Density of states near the Fermi level and work function for a set of films that contain indium

Each row of the table below is one of 13 films that contain indium. The columns give the density of states near the Fermi level and work function, which we calculated with r2SCAN in GPAW 26.7.0. Before these calculations, the crystal structures had been relaxed with PBE.

```
crystal             crystal structure                     film  DOS within 0.2 eV of the Fermi level (states/eV per atom)  work function (eV)
Na3Y3Zn2InAg3(110)                  –   8 Å, Zn at the surface                                                       0.79               3.166
Na3Y3InCd2Ag3(110)                  –   8 Å, Cd at the surface                                                       0.72               3.225
Li3In(100)                     I4/mmm                    6.3 Å                                                       0.42               3.310
NaYInAg(110)                     P4mm                    7.7 Å                                                       0.65               3.371
NaIn2(10-11)                   P6/mmm                   13.8 Å                                                       0.41               3.441
Li3GaIn(11-20)                      –   9 Å, In at the surface                                                       0.28               3.866
GaInAu(111)                         –   7 Å, In at the surface                                                       0.40               3.955
Al3In(0001)                  P6_3/mmc                   12.8 Å                                                       0.41               4.042
InBi(100)                           –  10 Å, Bi at the surface                                                       0.32               4.059
In2SbP(11-20)                    R-3m                    8.0 Å                                                       0.34               4.171
In2BiSb(100)                        –  10 Å, Sb at the surface                                                       0.29               4.181
InSe(110)                   rock salt                   10.5 Å                                                       0.37               4.484
InAgAu3(11-20)                   P3m1                    9.2 Å                                                       0.33               4.631
```

Looking down the work function column, we found the largest value for InAgAu3(11-20) (4.631 eV) and the smallest for Na3Y3Zn2InAg3(110) (3.166 eV). The density of states near the Fermi level and the work function tended to move in opposite directions. Crystals whose density of states near the Fermi level was higher mostly had a work function that was smaller. Not all crystals followed this. Compared with Li3GaIn(11-20), InSe(110) had a higher density of states near the Fermi level, 0.37 states/eV per atom against 0.28 states/eV per atom, and still a larger work function, 4.484 eV against 3.866 eV.